Below you find the band gap, maximum atomic spin moment and mean nearest-neighbour distance of 12 films that contain gadolinium. None of these values were measured. They were calculated with PBEsol in the unnamed plane-wave code.

```
crystal,crystal structure,film,band gap (eV),max. spin moment of an atom (μB),mean nearest-neighbour distance (Å)
GdGa2InO6(100),–,"13 Å, Gd at the surface",1.646,6.737,1.903
Gd2SeO2(10-11),P-3m1,6.0 Å,0.000,6.756,2.265
GdGaO3(11-20),–,"7 Å, Ga at the surface",1.567,6.771,1.919
Eu3Gd2O5(110),–,"9 Å, Gd at the surface",0.000,6.778,2.368
GdNbO4(101),I4_1/a,9.4 Å,2.884,6.877,1.942
GdZrPt6(111),–,"9 Å, Zr at the surface",0.000,6.899,2.776
GdS(110),rock salt,3.9 Å,0.000,6.904,2.642
LaGdPt6(111),–,"9 Å, La at the surface",0.000,6.904,2.827
GdPt3(111),Cu3Au type,9.4 Å,0.000,6.930,2.827
GdMgGa(10-10),P-62m,18.8 Å,0.000,7.051,2.873
GdCd(110),CsCl type,5.3 Å,0.000,7.133,3.137
Li3Gd2Ag5(110),–,"11 Å, Gd at the surface",0.000,7.180,2.816
```

A pattern appears when we sort by mean nearest-neighbour distance. As the mean nearest-neighbour distance becomes larger, the maximum atomic spin moment mostly becomes larger. Some crystals may break the pattern. Take GdMgGa(10-10) and Li3Gd2Ag5(110) as a counterexample. Their mean nearest-neighbour distance values are 2.873 Å and 2.816 Å. Their maximum atomic spin moment values are 7.051 μB and 7.180 μB. So GdMgGa(10-10) has the larger mean nearest-neighbour distance, but its maximum atomic spin moment is smaller. Which crystal has the largest mean nearest-neighbour distance? The answer is GdCd(110), with 3.137 Å. The smallest mean nearest-neighbour distance is found for GdGa2InO6(100), with 1.903 Å.